# Band gaps computed for crystals that contain arsenic

For 15 crystals that contain arsenic, the band gaps given below were obtained from PBEsol calculations performed with Quantum ESPRESSO. All structures used here were relaxed beforehand with r2SCAN. Only the mean atomic mass is taken directly from the formula rather than from the calculations.

```
crystal           structure  band gap (eV)  mean atomic mass (u)
AlAs            zinc blende          1.330                 50.95
K3Cu3As2               R-3m          1.204                 57.22
Al4In2As3P3              Cm          1.177                 54.60
AlInAsP              Pmn2_1          1.132                 61.92
AlGa2As2P                Pm          1.128                 57.87
Al3Ga5As8                Cm          0.897                 64.31
GaAlAs2                P3m1          0.804                 61.64
ZnGeAsP          I2_12_12_1          0.728                 60.98
AlGa5In2As8              Cm          0.188                 75.29
AlGa2SbAs2               Pm          0.155                 73.01
Ga5In3As8                Cm          0.000                 80.78
PdPtAsI                P3m1          0.000                125.83
In5As4N                 R3m          0.000                 88.78
Al2In4B2Sb3As5         Amm2          0.000                 79.67
In2AsP                   Cm          0.000                 83.88
```

Crystals with a higher mean atomic mass tend to have a smaller band gap. One departure from the trend involves AlInAsP and ZnGeAsP: AlInAsP has the higher mean atomic mass of the two (61.92 u versus 60.98 u) but the larger band gap (1.132 eV versus 0.728 eV).